# Table of density of states near the Fermi level and maximum shift of a host atom for point defects in crystals that contain sulfur

The table below holds the density of states near the Fermi level and maximum shift of a host atom of 7 point defects in crystals that contain sulfur. All values were calculated with PBE+D3(BJ) in GPAW 26.7.0.

```
crystal    crystal structure                                             defect  DOS within 0.4 eV of the Fermi level (states/eV per atom)  max. shift of a host atom (Å)
NbWSe3S                 P3m1                        W vacancy, cell of 23 atoms                                                       0.70                           0.07
TaFeS4                 P-6m2         S vacancy (next to 3 Ta), cell of 23 atoms                                                       0.52                           0.29
SnTeS                   P3m1                   H interstitial, cell of 25 atoms                                                       0.43                           0.17
TaMoSe2S2               P3m1  S-on-Se antisite (next to 3 Ta), cell of 24 atoms                                                       0.35                           0.03
Hf2TeS3                 P3m1                       Te vacancy, cell of 23 atoms                                                       0.34                           0.07
TaWSe2S2               P-6m2                  Li interstitial, cell of 25 atoms                                                       0.33                           1.00
TaWMo2S8               P-6m2                 S-on-Mo antisite, cell of 36 atoms                                                       0.28                           0.16
```

In this table, the maximum shift of a host atom and the density of states near the Fermi level show no clear connection. The density of states near the Fermi level ranges from 0.28 states/eV per atom for the S-on-Mo antisite in TaWMo2S8 to 0.70 states/eV per atom for the W vacancy in NbWSe3S.